Films with (110) faces that contain silver: surface energy, density of states near the Fermi level and work function

The table below holds 11 films with (110) faces that contain silver. Its columns give the surface energy, density of states near the Fermi level and work function. The values come from calculations with PBEsol in VASP 6.6.1.

| crystal | crystal structure | film | surface energy (J/m²) | DOS within 0.2 eV of the Fermi level (states/eV per atom) | work function (eV) |
|---|---|---|---|---|---|
| AgAu5(110) | C2/m | 10.9 Å | 1.28 | 0.303 | 4.959 |
| MgAg(110) | CsCl type | 13.9 Å | 1.01 | 0.361 | 4.130 |
| SrAg2(110) | Imma | 4.0 Å | 0.83 | 0.371 | 2.929 |
| AlCu2Ag2(110) | I4mm | 8.4 Å | 1.27 | 0.377 | 4.631 |
| In4CuAg(110) | Cmme | 9.4 Å | 0.65 | 0.419 | 4.158 |
| Li2AlAg(110) | F-43m | 6.6 Å | 0.98 | 0.422 | 3.783 |
| Zn2AgAu(110) | Heusler | 4.4 Å | 0.96 | 0.535 | 4.521 |
| AlCoAg(110) | I4mm | 8.2 Å | 1.75 | 0.819 | 4.694 |
| Ti2CuAg(110) | P4mm | 8.9 Å | 1.90 | 0.883 | 4.403 |
| LaAg2(110) | Imma | 8.0 Å | 1.09 | 0.891 | 3.352 |
| Co2AgIr(110) | Pmmm | 4.3 Å | 1.94 | 1.217 | 5.083 |

- Crystals with a larger work function mostly have a higher surface energy as well. This is a tendency, not a strict rule.
- One exception is In4CuAg(110) against LaAg2(110). In4CuAg(110) has the larger work function (4.158 eV against 3.352 eV). Yet its surface energy is lower: 0.65 J/m² against 1.09 J/m².
- AgAu5(110) and Ti2CuAg(110) give another counterexample. Here AgAu5(110) has a larger work function than Ti2CuAg(110), at 4.959 eV versus 4.403 eV. But the surface energy of AgAu5(110) is lower, at 1.28 J/m² versus 1.90 J/m².